Calculated density and mean nearest-neighbour distance for crystals of space group Pmmn

For 8 crystals of space group Pmmn, the density and mean nearest-neighbour distance were calculated with CHGNet 0.3.0+D3(BJ), using the chgnet package. The results are collected in the table that follows. The column for mean atomic mass stands apart from the others, since it is obtained from the formula alone.

```
crystal  mean atomic mass (u)  density (g/cm³)  mean nearest-neighbour distance (Å)
ZrNCl                      47              3.9                               2.2899
ZrHfO4                     56              8.2                               2.0772
ZrBrN                      62              4.8                               2.3383
Ta2O5                      63              7.5                               1.9070
WMoS4                      68              6.4                               2.4054
ZrIN                       77              5.3                               2.4054
HfBrN                      91              7.2                               2.3074
WMoSe4                     99              8.3                               2.5338
```

The mean nearest-neighbour distance ranges from 1.9070 Å for Ta2O5 to 2.5338 Å for WMoSe4. Broadly speaking, mean atomic mass and mean nearest-neighbour distance increase together in this table. One departure from the rule concerns Ta2O5 and ZrNCl. Although Ta2O5 has the higher mean atomic mass (63 u, compared with 47 u), its mean nearest-neighbour distance of 1.9070 Å is smaller than the 2.2899 Å of ZrNCl.